Tabulated maximum shift of a host atom, defect formation energy, maximum gap near the Fermi level and outward shift of the neighbours for point defects in crystals that contain oxygen

Each of the 9 point defects in crystals that contain oxygen in the table has been treated with PBE in SIESTA, and the maximum shift of a host atom, defect formation energy, maximum gap near the Fermi level and outward shift of the neighbours given there are the results of these calculations.

| crystal | crystal structure | defect | max. shift of a host atom (Å) | defect formation energy (eV) | max. gap near the Fermi level (eV) | mean outward shift of neighbours (Å) |
|---|---|---|---|---|---|---|
| Mg2ZnO3 | P-3m1 | Mg-on-Zn antisite, cell of 24 atoms | 0.022 | -2.709 | 3.09 | -0.022 |
| HfO2 | P2_1/c | O vacancy (4-fold site), cell of 23 atoms | 0.058 | 1.047 | 2.08 | -0.007 |
| PbSb2O6 | P-31m | Pb-on-Sb antisite, cell of 27 atoms | 0.161 | 3.126 | 1.54 | 0.156 |
| Zr2HfTiO8 | I-4 | O vacancy (4-fold site), cell of 23 atoms | 0.183 | 5.661 | 2.34 | -0.129 |
| SnSiO4 | Cmmm | Sn-on-Si antisite, cell of 24 atoms | 0.225 | 3.422 | 1.48 | 0.193 |
| SiSn3O8 | Cmmm | O vacancy (next to 3 Sn), cell of 23 atoms | 0.229 | 3.566 | 1.14 | -0.108 |
| ZrHf3O8 | I-42m | Hf vacancy (site 1 of 2), cell of 23 atoms | 0.314 | 16.500 | 4.36 | 0.272 |
| ZrO2 | P4_2/nmc | Zr vacancy, cell of 23 atoms | 0.372 | 15.885 | 2.99 | 0.056 |
| WO3 | P-42_1m | W vacancy, cell of 31 atoms | 1.641 | 12.085 | 0.93 | -0.286 |

Within this set, the W vacancy in WO3 shows the largest maximum shift of a host atom and the Mg-on-Zn antisite in Mg2ZnO3 the smallest. A higher defect formation energy generally goes along with a larger maximum shift of a host atom in this table. The tendency is not without exceptions. Thus the Hf vacancy in ZrHf3O8 has a higher defect formation energy than the W vacancy in WO3 (16.500 eV against 12.085 eV), yet its maximum shift of a host atom is smaller: 0.314 Å compared with 1.641 Å.